This section collects the density of states near the Fermi level and work function of 12 films that contain nickel. Every value was obtained from r2SCAN calculations carried out in GPAW 26.7.0. Before these calculations, the structures were relaxed with a different method, PBEsol.

| crystal | crystal structure | film | DOS within 0.2 eV of the Fermi level (states/eV per atom) | work function (eV) |
|---|---|---|---|---|
| HfNiGe2(100) | Pmn2_1 | 7.8 Å | 0.490 | 4.22 |
| NiPdSi2(010) | Pmc2_1 | 5.8 Å | 0.519 | 4.27 |
| Al3NiCu2(10-10) | – | 7 Å, Al at the surface | 0.384 | 4.40 |
| In2NiCu2Au(11-20) | P3m1 | 8.8 Å | 0.387 | 4.43 |
| Ti2Ni2GeSn(110) | – | 8 Å, Sn at the surface | 0.505 | 4.62 |
| VCo2NiSi2(010) | P2_1/m | 3.5 Å | 0.818 | 4.68 |
| NiPd2IrGe2(001) | P-4m2 | 6.4 Å | 0.591 | 4.71 |
| NiPtSiGe(110) | P4mm | 9.4 Å | 0.222 | 4.76 |
| NiAs2(111) | – | 10 Å, As at the surface | 0.420 | 4.91 |
| AlNiCuRh(110) | Pmm2 | 4.3 Å | 0.925 | 4.92 |
| CoNiMoB4(001) | – | 12 Å, Ni at the surface | 0.246 | 5.02 |
| CoNiSi4(100) | C2/m | 12.3 Å | 0.237 | 5.03 |

Here the work function varies without any evident dependence on the density of states near the Fermi level. Among all entries, the highest density of states near the Fermi level is found for AlNiCuRh(110) and the lowest density of states near the Fermi level for NiPtSiGe(110), with values of 0.925 states/eV per atom and 0.222 states/eV per atom respectively.